# Calculated change in volume per atom and distance to the site's neighbours of sulfur-doped crystals

This page gathers change in volume per atom and distance to the site's neighbours for 11 sulfur-doped crystals. None of these numbers are measured. They come from PBE+D3(BJ) calculations run in VASP 6.6.1.

```json
[
  {"crystal": "TaWTe2Se2", "crystal structure": "P3m1", "defect": "S-doped, cell of 24 atoms", "change in volume (%)": -1.5, "mean distance to neighbours (Å)": 2.4478},
  {"crystal": "MgI2", "crystal structure": "CdI2 type", "defect": "S-doped, cell of 27 atoms", "change in volume (%)": -1.1, "mean distance to neighbours (Å)": 2.5102},
  {"crystal": "Ti2BrN2Cl", "crystal structure": "R3m", "defect": "S-doped, cell of 24 atoms", "change in volume (%)": -1.0, "mean distance to neighbours (Å)": 2.6841},
  {"crystal": "WMo3TeSe7", "crystal structure": "Cm", "defect": "S-doped, cell of 24 atoms", "change in volume (%)": -0.7, "mean distance to neighbours (Å)": 2.4090},
  {"crystal": "As2Se3", "crystal structure": "C2/m", "defect": "S-doped, cell of 30 atoms", "change in volume (%)": -0.5, "mean distance to neighbours (Å)": 2.5064},
  {"crystal": "HfTeSe", "crystal structure": "P3m1", "defect": "S-doped, cell of 27 atoms", "change in volume (%)": -0.5, "mean distance to neighbours (Å)": 2.5293},
  {"crystal": "Hg3AsSe4I", "crystal structure": "P6_3mc", "defect": "S-doped, cell of 36 atoms", "change in volume (%)": -0.4, "mean distance to neighbours (Å)": 2.5049},
  {"crystal": "NbTeSe", "crystal structure": "P-3m1", "defect": "S-doped, cell of 24 atoms", "change in volume (%)": -0.4, "mean distance to neighbours (Å)": 2.4344},
  {"crystal": "Ti3Te4Se2", "crystal structure": "P3m1", "defect": "S-doped, cell of 36 atoms", "change in volume (%)": -0.3, "mean distance to neighbours (Å)": 2.4043},
  {"crystal": "Ge5SnN8", "crystal structure": "R-3m", "defect": "S-doped, cell of 28 atoms", "change in volume (%)": 5.1, "mean distance to neighbours (Å)": 2.3365},
  {"crystal": "Ge3N4", "crystal structure": "P6_3/m", "defect": "S-doped, cell of 28 atoms", "change in volume (%)": 5.4, "mean distance to neighbours (Å)": 2.2715}
]
```

- If you compare pairs of crystals, the one with the larger distance to the site's neighbours mostly has the smaller change in volume per atom.
- The tendency does not hold for S-doped HfTeSe and S-doped TaWTe2Se2. The distance to the site's neighbours of S-doped HfTeSe is 2.5293 Å and that of S-doped TaWTe2Se2 is 2.4478 Å, but the change in volume per atom of S-doped HfTeSe (-0.5 %) is larger than that of S-doped TaWTe2Se2 (-1.5 %).
- Crystals that contain nitrogen (3 of them) have a mean change in volume per atom of 3.2 %, whereas the other crystals average -0.7 %.
- Among these crystals, S-doped Ge3N4 has the largest change in volume per atom (5.4 %) and S-doped TaWTe2Se2 the smallest (-1.5 %).